## Calculated work function and mean nearest-neighbour distance of films with (10-11) faces

For 17 films with (10-11) faces, the work function and mean nearest-neighbour distance given below were calculated with PBE, using Quantum ESPRESSO 7.5.

```
crystal           crystal structure                     film  work function (eV)  mean nearest-neighbour distance (Å)
InSb(10-11)                       –  12 Å, Sb at the surface               4.498                                 3.24
Rh(10-11)                       hcp                   10.4 Å               5.074                                 2.66
In2Ag(10-11)                  P-3m1                   10.7 Å               3.951                                 2.89
Zr(10-11)                         –  10 Å, Zr at the surface               3.838                                 3.07
LaGa2(10-11)                      –   9 Å, Ga at the surface               3.741                                 2.75
GeSb2Te4(10-11)                R-3m                    3.7 Å               4.882                                 2.92
SrAl2Si2(10-11)               P-3m1                   13.1 Å               4.119                                 2.62
InSn(10-11)                       –  12 Å, Sn at the surface               4.130                                 3.16
Zr3Hf(10-11)                      –  10 Å, Hf at the surface               3.895                                 3.06
La3Ga4Ag2(10-11)                  –   9 Å, Ag at the surface               3.436                                 2.78
Cu3Pd2(10-11)                  R-3m                    4.7 Å               4.928                                 2.46
Li2La3Ga4(10-11)                  –   9 Å, Li at the surface               2.839                                 2.79
In(10-11)                         –  12 Å, In at the surface               3.737                                 3.26
Bi(10-11)                      R-3m                   18.9 Å               4.236                                 3.13
Mg(10-11)                         –  11 Å, Mg at the surface               3.611                                 3.14
Sb(10-11)                      R-3m                    7.2 Å               4.464                                 2.97
Mg5Cd(10-11)                      –  11 Å, Cd at the surface               3.801                                 3.10
```

The mean nearest-neighbour distance ranges from 2.46 Å for Cu3Pd2(10-11) to 3.26 Å for In(10-11). In this table the work function and the mean nearest-neighbour distance show no clear relation. SrAl2Si2(10-11) and InSn(10-11) have nearly the same work function (4.119 eV and 4.130 eV) but clearly different values of mean nearest-neighbour distance (2.62 Å and 3.16 Å).